## Calculated density and band gap of crystals that contain phosphorus

The density and band gap shown here for 12 crystals that contain phosphorus are calculated values. GPAW was used, with r2SCAN as the method. No calculation is needed for the mean atomic mass, which is given by the formula.

| crystal | structure | density (g/cm³) | mean atomic mass (u) | band gap (eV) |
|---|---|---|---|---|
| In2BiP | P-4m2 | 6.2 | 117.4 | 0.000 |
| Ta3Nb3AsP5 | Cm | 9.0 | 87.6 | 0.000 |
| In3As2P | C222 | 5.3 | 87.5 | 0.394 |
| Ru2P | antifluorite | 9.2 | 77.7 | 0.000 |
| AlIn2SbP2 | P3m1 | 4.6 | 73.4 | 0.000 |
| CsK2P | Heusler | 3.0 | 60.5 | 1.790 |
| Y4P2S3 | P-6m2 | 3.8 | 57.1 | 0.000 |
| Ba2VPN4 | P4mm | 5.6 | 51.6 | 0.000 |
| AlBSbP | P3m1 | 4.1 | 47.6 | 0.893 |
| AlGa2P3 | I-4m2 | 3.5 | 43.2 | 1.957 |
| KMgP | P4/nmm | 2.1 | 31.5 | 2.318 |
| AlB2P2N | P3m1 | 3.1 | 20.8 | 0.000 |

Among the listed crystals, the density is highest for Ru2P, at 9.2 g/cm³, and lowest for KMgP, at 2.1 g/cm³. When the crystals are compared by density, those with the higher values are mostly found to have a higher mean atomic mass too. An exception is found for AlBSbP and CsK2P: the density of AlBSbP is higher (4.1 g/cm³ against 3.0 g/cm³), yet its mean atomic mass is lower (47.6 u against 60.5 u). Although the atoms of CsK2P are heavier on average, CsK2P has the lower density. The explanation lies in the volume per atom, which is 33.4 Å³ for CsK2P and 19.5 Å³ for AlBSbP. Density being mass per volume, the extra room more than makes up for the higher mass. Calculations of this kind do not show whether all of these crystals can be made. Some of them exist only on paper.